## Calculated density of states near the Fermi level and work function for films with (11-20) faces

This table covers 7 films with (11-20) faces and gives density of states near the Fermi level and work function for each. The values come from AM05 calculations run in SIESTA. Before these calculations, each structure was relaxed with r2SCAN.

```
crystal           crystal structure   film  DOS within 0.2 eV of the Fermi level (states/eV per atom)  work function (eV)
Ti2GaC(11-20)              P6_3/mmc  4.6 Å                                                       0.77               3.237
ScCu2N2Cl(11-20)              P-6m2  7.9 Å                                                       0.73               4.471
Nb2CS(11-20)               P6_3/mmc  6.5 Å                                                       0.71               3.946
Ba2N(11-20)                    R-3m  5.9 Å                                                       0.53               0.390
TaAlSiC(11-20)                  R3m  6.1 Å                                                       0.42               3.801
Al3CuPt(11-20)                 P3m1  4.2 Å                                                       0.39               4.434
HfMoN2(11-20)                 P-6m2  5.4 Å                                                       0.25               3.266
```

No crystal in the table exceeds Ti2GaC(11-20) in density of states near the Fermi level, at 0.77 states/eV per atom. None falls below HfMoN2(11-20), at 0.25 states/eV per atom. No clear link between density of states near the Fermi level and work function appears here.